### Crystals of space group P3m1: band gaps

The table below lists the band gaps of 7 crystals of space group P3m1, calculated with B3PW91 in VASP. The structures used here had been relaxed beforehand with r2SCAN. We did not compute the mean atomic mass. It was obtained from the chemical formula.

| crystal | mean atomic mass (u) | band gap (eV) |
|---|---|---|
| Cd6SeS5 | 76.14 | 2.1 |
| GaIn5N6 | 60.66 | 1.2 |
| GaIn5P6 | 69.14 | 1.6 |
| GaIn5Sb6 | 114.53 | 0.4 |
| TiSi2C3 | 23.34 | 2.4 |
| Zn6SeS5 | 52.63 | 3.1 |
| GaIn5As6 | 91.11 | 0.6 |

The largest band gap in the table was found for Zn6SeS5, at 3.1 eV. The smallest band gap was that of GaIn5Sb6, at 0.4 eV. As a tendency, a larger band gap went with a lower mean atomic mass in this table. The trend did not hold for Cd6SeS5 and GaIn5N6: Cd6SeS5 had the larger band gap (2.1 eV, against 1.2 eV for GaIn5N6), but its mean atomic mass, 76.14 u, was higher than that of GaIn5N6, 60.66 u. Taking only the 4 crystals that contain indium gave a mean band gap of 0.9 eV. The other crystals averaged 2.5 eV. The band gap showed no steady trend along GaIn5N6 1.2 eV, GaIn5P6 1.6 eV, GaIn5As6 0.6 eV, GaIn5Sb6 0.4 eV, a series in which one element was replaced by the next one down its group.